In this exercise we look at 11 crystals of two elements. Their minimum direct gaps were calculated with MS2, using GPAW 26.7.0, and are listed in the table. Structures were not relaxed with the method used here but earlier, with HSE06. The mean atomic mass is not a result of the calculations. It follows directly from the formula.

\begin{tabular}{lrrr}
\hline
crystal & structure & minimum direct gap (eV) & mean atomic mass (u) \\
\hline
HfO2 & P4\_2/nmc & 5.0 & 70.2 \\
AlN & wurtzite & 4.6 & 20.5 \\
SiC & P6\_3mc & 3.7 & 20.0 \\
ZnS & wurtzite & 2.5 & 48.7 \\
CaS2 & Immm & 2.3 & 34.7 \\
BaS2 & Immm & 2.0 & 67.2 \\
InCl & Cmcm & 1.6 & 75.1 \\
InBr & Cmcm & 1.5 & 97.4 \\
InI & Cmcm & 1.4 & 120.9 \\
GaAs & wurtzite & 0.9 & 72.3 \\
GeTe & R3m & 0.7 & 100.1 \\
\hline
\end{tabular}

On the whole, the minimum direct gap is smaller where the mean atomic mass is higher. HfO2 goes against this tendency. Its mean atomic mass is higher than that of CaS2 (70.2 u against 34.7 u), yet its minimum direct gap, 5.0 eV, is larger than the 2.3 eV of CaS2. A second exception involves InBr and GaAs. InBr has the higher mean atomic mass (97.4 u against 72.3 u), yet its minimum direct gap of 1.5 eV is larger than the 0.9 eV found for GaAs.